## Computed volume per atom and density for crystals that contain sulfur

The volume per atom and density shown here for 9 crystals that contain sulfur come from MACE-MPA-0+D3(BJ) calculations run in MACE. The mean atomic mass isn't a calculated result. It follows directly from the formula.

| crystal | volume per atom (Å³) | mean atomic mass (u) | density (g/cm³) |
|---|---|---|---|
| MgS (P6_3mc) | 22.38 | 28.2 | 2.091 |
| Si3GeS8 (I-42m) | 20.81 | 34.4 | 2.749 |
| ZrTiS4 (P-3m1) | 20.64 | 44.6 | 3.584 |
| Ge4SeS7 (P3m1) | 20.20 | 49.5 | 4.068 |
| Ga6Se5S (Cm) | 24.18 | 70.4 | 4.836 |
| Sn2SeS3 (Cm) | 23.00 | 68.8 | 4.965 |
| WMoS4 (R3m) | 17.58 | 68.0 | 6.422 |
| ZrPbS2F2 (P4mm) | 16.81 | 66.8 | 6.596 |
| HgS (zinc blende) | 26.09 | 116.3 | 7.404 |

At 7.404 g/cm³, the density of HgS is the highest density here. The lowest density is that of MgS, at 2.091 g/cm³. In most cases, the crystals with a higher mean atomic mass also show a higher density. Ga6Se5S and ZrPbS2F2 go against the trend. With 70.4 u against 66.8 u, Ga6Se5S has the higher mean atomic mass, yet its density of 4.836 g/cm³ is lower than the 6.596 g/cm³ of ZrPbS2F2. Ga6Se5S has the heavier atoms but is still the less dense of the two. Its atoms take up more room, at 24.18 Å³ each compared with 16.81 Å³ for ZrPbS2F2. Because density is mean atomic mass divided by volume per atom, that is enough to put Ga6Se5S behind.